### Computed values of maximum atomic spin moment and gap between filled and empty levels for point defects in crystals that contain silicon

The table below lists the maximum atomic spin moment and gap between filled and empty levels of 9 point defects in crystals that contain silicon, all of which I calculated with mBJ in VASP. The crystal structures used here had already been relaxed with r2SCAN.

```
crystal	crystal structure	defect	max. spin moment of an atom (μB)	gap between filled and empty levels (eV)
SnSiO4	Pc	12.5% N	0.607	4.7
Si2N2O	Cmc2_1	Si vacancy, cell of 29 atoms	0.750	3.0
Si3Sn3N8	P-6	C-doped, cell of 28 atoms	0.424	2.5
SiCO4	I4_1md	12.5% Ga	0.460	0.5
SiO2	P4_2/mnm	Si vacancy, cell of 23 atoms	0.611	0.1
BeSiN2	Pna2_1	Be-on-Si antisite, cell of 32 atoms	0.558	0.0
Si3N4	P6_3/m	In-doped, cell of 28 atoms	0.351	0.0
SiGe3O8	P2	Bi-doped, cell of 24 atoms	0.208	0.0
Zr3Si3N8	R3	N interstitial, cell of 29 atoms	0.161	0.0
```

A similar maximum atomic spin moment does not mean a similar gap between filled and empty levels here. SnSiO4 with 12.5% N and the Si vacancy in SiO2 have maximum atomic spin moments of 0.607 μB and 0.611 μB, but gaps between filled and empty levels of 4.7 eV and 0.1 eV. There is a rough trend in the table. The crystals with a larger maximum atomic spin moment usually also have a larger gap between filled and empty levels. I noticed at least one case that does not fit. With 0.611 μB, the maximum atomic spin moment of the Si vacancy in SiO2 is larger than the 0.424 μB of C-doped Si3Sn3N8, but the gap between filled and empty levels of the Si vacancy in SiO2 is smaller, at 0.1 eV against 2.5 eV.